The elastic constant C11, Young's modulus and density of crystals of three elements

For 9 crystals of three elements we tabulate the elastic constant C11, Young's modulus and density. These are computed results, obtained with PBEsol using the unnamed code.

```
crystal   structure  C11 (GPa)  Young's modulus (GPa)  density (g/cm³)
Al2HgTe4      P-42m         50                     42            5.740
Sc3AgN        Pm-3m        154                    113            5.073
Sc6Al2O       Fm-3m        136                    132            3.371
AlBiO3          R3c        306                    202            8.564
In3BN4        P-43m        245                    208            6.889
Al3NiCu        P3m1        238                    215            4.840
Ta3SiC2    P6_3/mmc        378                    305           13.044
HfV3N4       P4/mmm        509                    406            8.584
Si4GeC5       I-4m2        488                    419            3.826
```

The Young's modulus and the elastic constant C11 tend to rise together: a higher Young's modulus mostly goes with a higher elastic constant C11. Compare Al3NiCu with AlBiO3. The Young's modulus is 215 GPa for Al3NiCu and 202 GPa for AlBiO3, so Al3NiCu has the higher Young's modulus, but its elastic constant C11 is lower: 238 GPa against 306 GPa. Of the crystals in the table, 4 contain aluminium. Their elastic constant C11 averages 182 GPa, against 355 GPa for the others. The highest elastic constant C11 in the table belongs to HfV3N4, at 509 GPa, and the lowest to Al2HgTe4, at 50 GPa.